# Table of point defects in crystals that contain sulfur with distance to the site's neighbours and maximum gap near the Fermi level

The table lists distance to the site's neighbours and maximum gap near the Fermi level for 20 point defects in crystals that contain sulfur. We compute all values with r2SCAN in VASP.

```
crystal,crystal structure,defect,mean distance to neighbours (Å),max. gap near the Fermi level (eV)
Zn3Al2S6,R3,16.7% P,2.3337,3.3
LiZnPS4,I-4,"Sn-doped, cell of 35 atoms",2.3830,3.1
ZnS,zinc blende,"P-doped, cell of 32 atoms",2.2961,2.5
CaLa2S4,I-42d,"Y-doped, cell of 28 atoms",2.9446,2.5
Li3NbS4,P-43m,6.25% As,2.6989,2.0
Zn2SeS,P3m1,"Cd-doped, cell of 36 atoms",2.5661,2.0
ZnAl2S4,I-4,10% Ge,2.4073,1.9
Mg2SeS,P-4m2,"Sb-doped, cell of 32 atoms",2.7533,1.9
CdS2,Pa-3,"Se-doped, cell of 24 atoms",2.2173,1.5
Mg2Cd2Te3S,Pmm2,"Ga-doped, cell of 32 atoms",2.7532,1.5
Hf3SeS5,–,"5% As, sheet",2.6715,1.2
ScAgS2,R3m,"Sb-doped, cell of 28 atoms",2.8836,0.9
Pb5Se4S,R-3m,"Al-doped, cell of 30 atoms",2.6632,0.9
W2Mo2Se3S5,–,"16.7% I, sheet",2.9005,0.9
PtS,P4_2/mmc,25% P,2.2973,0.8
In2S3,R-3c,"Si-doped, cell of 30 atoms",2.4314,0.7
SnS2,Fd-3m,12.5% Au,2.5117,0.5
TlS,I4/mcm,"Ge-doped, cell of 32 atoms",2.2437,0.5
AlTlS2,P6_3/mmc,"In-doped, cell of 32 atoms",2.5804,0.4
SnPbTeS,R3m,"As-doped, cell of 28 atoms",3.0025,0.4
```

In this table the distance to the site's neighbours and the maximum gap near the Fermi level show no clear relation. Among these crystals, As-doped SnPbTeS shows the largest distance to the site's neighbours (3.0025 Å), while Se-doped CdS2 shows the smallest (2.2173 Å).

ZnAl2S4 with 10% Ge and Si-doped In2S3 have nearly the same distance to the site's neighbours (2.4073 Å and 2.4314 Å), but their maximum gap near the Fermi level differs clearly: 1.9 eV against 0.7 eV. The 5 crystals that contain zinc have a mean distance to the site's neighbours of 2.3972 Å. The others average 2.6369 Å.